Table of product of resistivity and mean free path and lattice parameter a for crystals of space group Pmm2 that contain iridium

This table holds calculated product of resistivity and mean free path and lattice parameter a for 9 crystals of space group Pmm2 that contain iridium. The calculations used r2SCAN and were run in the unnamed code.

| crystal | resistivity × mean free path (×10⁻¹⁶ Ω m²) | a (Å) |
|---|---|---|
| NiIrSi2 | 14.8 | 2.91 |
| CuIrWMo | 9.5 | 2.73 |
| PtIrWMo | 10.1 | 2.75 |
| AgIrWMo | 10.1 | 2.76 |
| CuIrMo2 | 9.0 | 2.72 |
| PtIrW2 | 10.4 | 2.76 |
| Nb2CuIr | 10.1 | 2.82 |
| AgIrW2 | 10.2 | 2.77 |
| CuIrW2 | 9.9 | 2.73 |

Where the lattice parameter a is larger, the product of resistivity and mean free path is mostly larger too. Nb2CuIr does not follow this: its lattice parameter a is larger than that of PtIrW2 (2.82 Å against 2.76 Å), yet its product of resistivity and mean free path is smaller (10.1 ×10⁻¹⁶ Ω m² against 10.4 ×10⁻¹⁶ Ω m²).

I split the table into the 6 crystals that contain tungsten and the others. The mean lattice parameter a is 2.75 Å in the first group and 2.82 Å in the second. At the top of the lattice parameter a range is NiIrSi2 with 2.91 Å, and at the bottom is CuIrMo2 with 2.72 Å.